Computed Fermi velocity and density of states at the Fermi level for crystals of two elements

Below are the Fermi velocity and density of states at the Fermi level of 10 crystals of two elements. All values come from calculations with r2SCAN in VASP. Relaxation of the crystal structures had been done beforehand with PBEsol.

```
crystal,structure,mean Fermi velocity (×10⁵ m/s),DOS at the Fermi level (states/eV per atom)
GaAs,NiAs type,8.721,0.4
LuSe,wurtzite,2.566,1.3
CaGa2,P6/mmm,7.704,0.4
TiCu,P4/nmm,3.965,0.6
Al3Cu,I4/mmm,13.136,0.3
TiNi,P4/nmm,2.133,1.1
InPt3,Cu3Au type,4.110,0.8
LuSe,rock salt,9.131,0.5
LuSe,NiAs type,4.427,0.7
Al3Sb,I4/mmm,12.424,0.5
```

At 1.3 states/eV per atom, the density of states at the Fermi level of LuSe (wurtzite) is the highest in the set. That of Al3Cu, 0.3 states/eV per atom, is the lowest. Taken over the whole table, a lower Fermi velocity is mostly found together with a higher density of states at the Fermi level. The tendency does not hold for LuSe (rock salt) and CaGa2. Of the two, LuSe (rock salt) has the higher density of states at the Fermi level (0.5 states/eV per atom against 0.4 states/eV per atom), while its Fermi velocity is higher: 9.131 ×10⁵ m/s against 7.704 ×10⁵ m/s.